Density and volume per atom for a set of crystals of three elements

The following table gives calculated values for 10 crystals of three elements: the density and volume per atom, obtained with PBE+D3(BJ) in VASP. The mean atomic mass in the table is fixed by the formula of each crystal, so no calculation is needed for it.

| crystal | structure | density (g/cm³) | volume per atom (Å³) | mean atomic mass (u) |
|---|---|---|---|---|
| Bi3AsSe6 | Cm | 7.27 | 26.852 | 117.6 |
| InAuBr4 | P3m1 | 6.27 | 27.889 | 105.2 |
| Hf3TeS5 | Cm | 6.57 | 23.124 | 91.5 |
| Sn2Se3S | P2_1/m | 5.62 | 24.927 | 84.4 |
| Zr2Br7Cl | P1 | 4.05 | 31.879 | 77.7 |
| InSb3S6 | R3m | 4.81 | 23.217 | 67.2 |
| CdSn5O6 | Cm | 6.39 | 17.358 | 66.8 |
| RbCuO | I4/mmm | 4.20 | 21.738 | 55.0 |
| GaAlP2 | R3m | 3.26 | 20.220 | 39.7 |
| MnSnH3 | Cmcm | 6.55 | 8.959 | 35.3 |

The mean atomic mass mostly follows the volume per atom: crystals with a larger volume per atom generally show a higher mean atomic mass. Not every pair follows the tendency. Zr2Br7Cl has the larger volume per atom (31.879 Å³, compared with 26.852 Å³ for Bi3AsSe6), yet its mean atomic mass is lower (77.7 u, compared with 117.6 u). No crystal in the table has a volume per atom above that of Zr2Br7Cl, which is 31.879 Å³, and none has one below that of MnSnH3, which is 8.959 Å³. The 3 crystals that contain tin have a mean volume per atom of 17.081 Å³. For the others, the mean is 24.988 Å³.